# Crystals that contain cobalt: net spin moment per atom and degree of spin polarisation near the Fermi level

Calculated net spin moment per atom and degree of spin polarisation near the Fermi level for 8 crystals that contain cobalt follow. Method: OFR2, program: VASP. The crystal structures used here had been relaxed with PBEsol. Mean atomic mass follows directly from composition and needs no calculation.

| crystal | structure | net moment per atom (μB) | degree of spin polarisation (%) | mean atomic mass (u) |
|---|---|---|---|---|
| CoCu8 | I4/mmm | 0.175 | 24.2 | 63.0 |
| CoPd5 | C2/m | 0.624 | 46.8 | 98.5 |
| Co3Ni2IrRu2 | Pmmm | 0.775 | 7.6 | 86.1 |
| Cr2CoSe4 | C2/m | 1.001 | 89.7 | 68.4 |
| Co2NiPt | P4/mmm | 1.160 | 60.8 | 92.9 |
| CoNi | WC type | 1.179 | 69.7 | 58.8 |
| Mn4Co3Ni | P4/mmm | 2.116 | 73.0 | 56.9 |
| Mn4Co3Pt | P4/mmm | 2.128 | 91.4 | 74.0 |

Net spin moment per atom ranges from 0.175 μB for CoCu8 to 2.128 μB for Mn4Co3Pt. As a rule, the degree of spin polarisation near the Fermi level is higher in crystals whose net spin moment per atom is larger. An exception: CoNi has a larger net spin moment per atom than Cr2CoSe4 (1.179 μB, 1.001 μB), while its degree of spin polarisation near the Fermi level of 69.7 % is lower than the 89.7 % of Cr2CoSe4.